Here are Poisson's ratio, elastic constant C44 and maximum zone-centre phonon frequency without LO shift for 10 crystals of space group I-4m2. None of these are measured. They were calculated with LDA in SIESTA.

| crystal | Poisson's ratio | C44 (GPa) | max. phonon at Γ, no LO shift (cm⁻¹) |
|---|---|---|---|
| SiGeSn2O8 | 0.3288 | 76 | 966 |
| Al2CuAsS2 | 0.3174 | 46 | 458 |
| Al3As2P | 0.2681 | 56 | 433 |
| Al2CuAsSe2 | 0.3221 | 40 | 407 |
| MgScS2I | 0.4151 | 11 | 398 |
| MgZn2SeS2 | 0.3594 | 33 | 382 |
| Al2CuAsTe2 | 0.3073 | 39 | 373 |
| Mg3Te2Se | 0.3573 | 18 | 306 |
| In3As2P | 0.2984 | 39 | 306 |
| Cd3Te2Se | 0.3730 | 20 | 189 |

There is a tendency here. A higher maximum zone-centre phonon frequency without LO shift mostly means a higher elastic constant C44. The tendency does not hold for MgScS2I and In3As2P. The maximum zone-centre phonon frequency without LO shift is 398 cm⁻¹ for MgScS2I and 306 cm⁻¹ for In3As2P. The elastic constant C44 is 11 GPa for MgScS2I and 39 GPa for In3As2P, so lower for MgScS2I.

SiGeSn2O8 has the highest elastic constant C44, at 76 GPa. MgScS2I has the lowest, at 11 GPa. In the series Al2CuAsS2 46 GPa, Al2CuAsSe2 40 GPa, Al2CuAsTe2 39 GPa, one element moves down its group. The elastic constant C44 falls steadily. The mean elastic constant C44 is 21 GPa for the 3 crystals that contain magnesium, and 45 GPa for the others.